For 8 crystals that contain silver, density of states near the Fermi level and Fermi velocity were calculated with AM05 using Elk. The results are listed below. Structural relaxation was done separately, with r2SCAN, before these runs. The mean atomic mass needs no calculation. It is fixed by the formula.

\begin{tabular}{lrrrr}
\hline
crystal & structure & DOS within 0.2 eV of the Fermi level (states/eV per atom) & mean atomic mass (u) & mean Fermi velocity (×10⁵ m/s) \\
\hline
TiAg & P4/nmm & 0.60 & 78 & 3.8 \\
SrAgO2 & P4/mmm & 0.16 & 57 & 8.1 \\
ZrAg & P4/nmm & 0.58 & 100 & 4.6 \\
TaAg & P4/nmm & 0.84 & 144 & 4.0 \\
ScAg & P4/nmm & 1.39 & 76 & 1.5 \\
Mg2AgGe & F-43m & 0.48 & 57 & 8.4 \\
HfAg & P4/nmm & 0.53 & 143 & 4.6 \\
ZnAg & CsCl type & 0.25 & 87 & 14.6 \\
\hline
\end{tabular}

Density of states near the Fermi level generally runs against Fermi velocity: crystals whose Fermi velocity is higher mostly have a lower density of states near the Fermi level. The tendency does not hold for TaAg and TiAg. With Fermi velocity values of 4.0 ×10⁵ m/s and 3.8 ×10⁵ m/s, the density of states near the Fermi level of TaAg is higher: 0.84 states/eV per atom against 0.60 states/eV per atom.